### Overview of densities of states near the Fermi level in crystals that contain silicon

For this table we calculated the densities of states near the Fermi level of 16 crystals that contain silicon, using r2SCAN as implemented in VASP. Structure relaxation was done in an earlier step, using LDA. The mean atomic mass column needs no calculation of its own, since the formula fixes it.

```
crystal,structure,mean atomic mass (u),DOS within 0.2 eV of the Fermi level (states/eV per atom)
Cd4HgRh2Si,R3m,111,0.358
NiPt2IrSi4,Pm,94,0.226
Hf2CoPtSi4,Pm,90,0.373
Pd2Si,P6_3/mmc,80,0.402
CdSiAs2,P3m1,73,0.336
NiPd2PtSi4,Pm,72,0.254
TiWSi4,F222,57,0.286
TiTaSi4,Amm2,57,0.379
Ni2SiGe,P2_1,55,0.320
NiPdRuSi6,P3m1,48,0.225
Co2PdSi6,P-3m1,44,0.244
CoNiSi2,Pmn2_1,43,0.301
ZrTi3Si4,Pmm2,43,0.403
Al2PdSi2,P-3m1,43,0.286
TiNbSi4,F222,42,0.237
TiCoSi4,Amm2,37,0.515
```

If you sort by density of states near the Fermi level, TiCoSi4 comes out on top with 0.515 states/eV per atom, while NiPdRuSi6 sits at the bottom with 0.225 states/eV per atom. For these crystals, density of states near the Fermi level and mean atomic mass vary largely independently of each other.

Grouping the rows helps here: the crystals that contain nickel, 5 in all, have a mean density of states near the Fermi level of 0.265 states/eV per atom, and the others have a mean of 0.347 states/eV per atom. With a density of states near the Fermi level of 0.373 states/eV per atom for Hf2CoPtSi4 and 0.379 states/eV per atom for TiTaSi4, the two are almost equal in density of states near the Fermi level. Their mean atomic mass values, 90 u and 57 u, are not.